A computational survey of formation energy, density and mean nearest-neighbour distance in crystals that contain copper

The formation energy, density and mean nearest-neighbour distance of 13 crystals that contain copper were determined by PBE calculations in SIESTA and are presented below.

\begin{tabular}{lrrrr}
\hline
crystal & structure & formation energy (eV/atom) & density (g/cm³) & mean nearest-neighbour distance (Å) \\
\hline
NiCuAgSn & F-43m & 0.22 & 9.20 & 2.734 \\
Co2NiCu & Cmmm & 0.11 & 8.91 & 2.463 \\
NiCuIrMo & Pmmm & 0.10 & 12.83 & 2.623 \\
InCu2AuSn2 & I4mm & 0.04 & 9.23 & 2.757 \\
Ni4Cu5Sn3 & P3m1 & -0.03 & 9.14 & 2.595 \\
InCu2Au2Sb & I4mm & -0.04 & 11.05 & 2.727 \\
CuPd5As2P2 & Fmm2 & -0.13 & 7.24 & 2.412 \\
InCuPt2 & P4/mmm & -0.31 & 14.74 & 2.806 \\
AlCu2Pt & R-3m & -0.48 & 10.85 & 2.527 \\
CuPbO2 & P4/mmm & -0.75 & 8.86 & 2.166 \\
Cs2CuAgO2 & C2/m & -0.95 & 4.50 & 2.276 \\
MgZn2CuO4 & P-42m & -1.42 & 4.76 & 1.994 \\
CdCuW2O8 & P2 & -1.72 & 7.55 & 1.908 \\
\hline
\end{tabular}

The largest mean nearest-neighbour distance in the table, 2.806 Å, belongs to InCuPt2, and the smallest, 1.908 Å, to CdCuW2O8. Crystals with a larger mean nearest-neighbour distance tend to have a higher density.

This tendency is not without exceptions. Although InCu2AuSn2 has the larger mean nearest-neighbour distance (2.757 Å against 2.623 Å for NiCuIrMo), its density of 9.23 g/cm³ is lower than that of NiCuIrMo, 12.83 g/cm³. Another deviation is found for Cs2CuAgO2 relative to CdCuW2O8. Despite a larger mean nearest-neighbour distance (2.276 Å versus 1.908 Å), Cs2CuAgO2 has a density of 4.50 g/cm³, which is lower than the 7.55 g/cm³ obtained for CdCuW2O8. These results do not show that every crystal considered can be synthesised. Several of the structures are hypothetical.